For 8 point defects in crystals that contain arsenic we calculated the maximum shift of a host atom, defect formation energy and outward shift of the neighbours with PBEsol in VASP, and the results are gathered in the table below.

| crystal | crystal structure | defect | max. shift of a host atom (Å) | defect formation energy (eV) | mean outward shift of neighbours (Å) |
|---|---|---|---|---|---|
| GaInAs2 | Cm | In-on-Ga antisite (site 1 of 3), cell of 24 atoms | 0.1 | 0.16 | 0.1 |
| Al3In3Sb4As2 | P3m1 | As-on-Sb antisite (site 2 of 4), cell of 48 atoms | 0.2 | -0.32 | -0.1 |
| GaIn3As3P | Pmm2 | P-on-In antisite (next to 4 As), cell of 32 atoms | 0.2 | 1.92 | -0.1 |
| B6As | R-3m | As-on-B antisite (next to 6 B), cell of 56 atoms | 0.3 | 4.25 | 0.2 |
| AlGaSbAs | R3m | As-on-Ga antisite, cell of 28 atoms | 0.3 | 1.45 | 0.1 |
| Ga2In2AsP3 | Pmm2 | In-on-As antisite, cell of 32 atoms | 0.3 | 2.12 | 0.1 |
| AlBAs2 | I2_12_12_1 | B-on-As antisite (site 1 of 3), cell of 32 atoms | 0.4 | 2.22 | -0.2 |
| Mg2SiSnAs4 | C2 | Sn vacancy, −3% biaxial strain in the (110) plane, cell of 31 atoms | 0.8 | 3.39 | -0.6 |

Looking at the defect formation energy, the values span from -0.32 eV for the As-on-Sb antisite in Al3In3Sb4As2 to 4.25 eV for the As-on-B antisite in B6As. Crystals with a larger maximum shift of a host atom mostly have a higher defect formation energy as well, although the trend is not strict. One exception to this is the B-on-As antisite in AlBAs2, which has a larger maximum shift of a host atom than the As-on-B antisite in B6As (0.4 Å against 0.3 Å), yet its defect formation energy of 2.22 eV is lower than the 4.25 eV of the As-on-B antisite in B6As. Splitting the table helps here: the 4 crystals that contain indium reach a mean defect formation energy of 0.97 eV, and the remaining ones 2.83 eV. These energies describe neutral defects, where atoms are exchanged with the pure elements.